This table collects calculated electron affinity and minimum direct gap for 11 films that contain arsenic. The calculations used revTPSS and were carried out in VASP 6.6.1. All structures had previously been relaxed with PBEsol.

```
crystal	crystal structure	film	electron affinity (eV)	minimum direct gap (eV)
Ga3In2SbAs4(010)	Cm	6.3 Å	4.7	0.7
Al2AsP(11-20)	R3m	13.8 Å	4.7	1.3
Al3SbAs2(010)	Imm2	18.6 Å	4.4	1.1
GaAs(110)	zinc blende	10.0 Å	4.2	1.2
Ga3SbAs2(010)	Imm2	18.5 Å	4.0	0.6
GaIn2As3(100)	I-4m2	8.4 Å	3.9	1.0
AlGa2SbAs2(100)	Imm2	4.1 Å	3.9	1.1
GaInAs2(11-20)	R3m	8.3 Å	3.9	1.2
SrCd2As2(0001)	P-3m1	7.3 Å	3.6	0.5
GaIn2As2P(010)	Cm	4.2 Å	3.5	1.8
KMgAs(11-20)	P6_3mc	8.9 Å	1.8	0.9
```

Knowing the minimum direct gap of a crystal here says little about its electron affinity.